Calculated values for films with (010) faces that contain arsenic: band gap and surface energy

Here we turn to 8 films with (010) faces that contain arsenic. Their band gap and surface energy, as listed in the table, come from calculations with PBE performed in the unnamed plane-wave code.

| crystal | crystal structure | film | band gap (eV) | surface energy (J/m²) |
|---|---|---|---|---|
| Ga2In3As2P3(010) | Cm | 4.1 Å | 1.8 | 0.42 |
| Ga3As2P(010) | Imm2 | 18.0 Å | 1.0 | 0.57 |
| Al2GaAs2P(010) | Cm | 10.0 Å | 0.9 | 0.72 |
| GaIn5As6(010) | Cm | 6.5 Å | 0.6 | 0.50 |
| AlGaInAs3(010) | Imm2 | 6.2 Å | 0.3 | 0.60 |
| Nb2AsP(010) | Imm2 | 5.1 Å | 0.0 | 2.47 |
| TaNb3AsP3(010) | Cm | 6.7 Å | 0.0 | 2.46 |
| Al2Ga3SbAs4(010) | Imm2 | 6.2 Å | 0.0 | 0.61 |

A larger band gap generally goes along with a lower surface energy in this table. A comparison of Al2GaAs2P(010) with AlGaInAs3(010) runs the other way. With 0.9 eV against 0.3 eV, the band gap of Al2GaAs2P(010) is larger, while its surface energy, 0.72 J/m² against 0.60 J/m², is higher.